## Results for crystals that contain sulfur: maximum zone-centre phonon frequency without LO shift and mean nearest-neighbour distance

For 10 crystals that contain sulfur, the table reports the maximum zone-centre phonon frequency without LO shift and mean nearest-neighbour distance as calculated with PET-OMat-S+D3(BJ) in UPET 0.3.1. The calculations do not produce the mean atomic mass. The formula alone determines it.

| crystal | structure | mean atomic mass (u) | max. phonon at Γ, no LO shift (cm⁻¹) | mean nearest-neighbour distance (Å) |
|---|---|---|---|---|
| Ga2TeS2 | I4_1md | 66 | 378.6 | 2.354 |
| Zn3HgSeS3 | R3m | 71 | 301.3 | 2.384 |
| Ga2SeS | R3m | 63 | 327.1 | 2.412 |
| Al4Se3S | R3m | 47 | 461.7 | 2.420 |
| Zn5Te2SeS2 | Imm2 | 73 | 293.9 | 2.458 |
| Al4TeSe2S | P3m1 | 53 | 452.7 | 2.472 |
| HfPtSe2S2 | Pm | 99 | 327.4 | 2.483 |
| TiSn3SeS7 | Cm | 59 | 339.9 | 2.514 |
| Hg7Se2S5 | R3m | 123 | 278.3 | 2.583 |
| Hg5TeSeS3 | Imm2 | 131 | 247.2 | 2.621 |

In most pairs of crystals, the one with the higher mean atomic mass has the lower maximum zone-centre phonon frequency without LO shift. Against the trend, the maximum zone-centre phonon frequency without LO shift of HfPtSe2S2 is higher than that of Zn3HgSeS3, 327.4 cm⁻¹ against 301.3 cm⁻¹, although its mean atomic mass is higher, 99 u against 71 u. Al4Se3S shows the highest maximum zone-centre phonon frequency without LO shift in the table, at 461.7 cm⁻¹, while Hg5TeSeS3 shows the lowest maximum zone-centre phonon frequency without LO shift, at 247.2 cm⁻¹.